For 17 crystals that contain zirconium, the table gives the mean nearest-neighbour distance and formation energy as calculated with PBEsol in the unnamed plane-wave code. Mean atomic mass is fixed by the formula and is not a result of the calculations.

\begin{tabular}{lrrr}
\hline
crystal & mean nearest-neighbour distance (Å) & mean atomic mass (u) & formation energy (eV/atom) \\
\hline
BaSrZrSnO6 (P4\_2/mmc) & 2.224 & 53.09 & -2.85 \\
ZrPdSi2 (Pmc2\_1) & 2.498 & 63.45 & -0.61 \\
Zr2MoN (P6\_3/mmc) & 2.422 & 73.10 & -0.74 \\
Sr2ZrTiO6 (P4/mcc) & 2.103 & 41.03 & -3.29 \\
Zr4AsN3 (Pm-3m) & 2.409 & 60.23 & -1.23 \\
Ba2ZrPdO6 (Fm-3m) & 2.180 & 56.83 & -2.47 \\
Zr3TiO8 (Pmmm) & 2.131 & 37.46 & -3.30 \\
ZrInN2 (P4/nmm) & 2.277 & 58.51 & -0.80 \\
ZrHf3Mn8 (P3m1) & 2.536 & 88.85 & -0.28 \\
Sr2ZrNbO6 (P4/mmm) & 2.192 & 45.54 & -3.11 \\
Zr5C2N3 (R-3m) & 2.290 & 52.22 & -1.57 \\
Zr2PdSb3 (P-4m2) & 2.889 & 109.02 & -0.65 \\
Zr6Al5Ga (C2/m) & 2.937 & 62.66 & -0.47 \\
ZrGeO4 (P4/mmm) & 2.122 & 37.98 & -2.18 \\
ZrHf3Si2C2 (Pm) & 2.335 & 88.36 & -0.47 \\
ZrSi3O8 (P3m1) & 1.640 & 25.29 & -2.88 \\
ZrSi4Ge2C3 (P3m1) & 2.078 & 38.49 & -0.04 \\
\hline
\end{tabular}

Mean atomic mass and formation energy mostly rise together: a higher mean atomic mass usually means a higher formation energy. Zr4AsN3 and ZrSi4Ge2C3 are an exception. With 60.23 u against 38.49 u, Zr4AsN3 has the higher mean atomic mass, yet its formation energy of -1.23 eV/atom is lower than the -0.04 eV/atom of ZrSi4Ge2C3.